Nitrogen-doped crystals: substitution energy and maximum gap near the Fermi level

The following table gives calculated substitution energy and maximum gap near the Fermi level for 6 nitrogen-doped crystals. The calculations used PBE+D3(BJ) and were carried out with Quantum ESPRESSO 7.5.

```
crystal   crystal structure                                                                defect  substitution energy (eV)  max. gap near the Fermi level (eV)
Ga4Se3S                P3m1                                             N-doped, cell of 32 atoms                      2.49                                 0.7
HgS                  P3_221                                             N-doped, cell of 24 atoms                      3.62                                 0.6
HgO                  P3_221  N-doped, −0.75% biaxial strain in the (0001) plane, cell of 24 atoms                      3.50                                 0.5
GaInTeSe                R3m     N-doped, +1% biaxial strain in the (0001) plane, cell of 28 atoms                      2.48                                 0.5
SnS2                 P6_3mc                                             N-doped, cell of 24 atoms                      2.97                                 0.3
BiSbTe2S                R3m                                             N-doped, cell of 35 atoms                      3.12                                 0.2
```

Within the table, the substitution energy is highest for N-doped HgS, at 3.62 eV, and lowest for N-doped GaInTeSe, at 2.48 eV. In this table, the maximum gap near the Fermi level and the substitution energy show no clear relation.

Only neutral defects are included, and the energies assume that atoms are exchanged with the pure elements.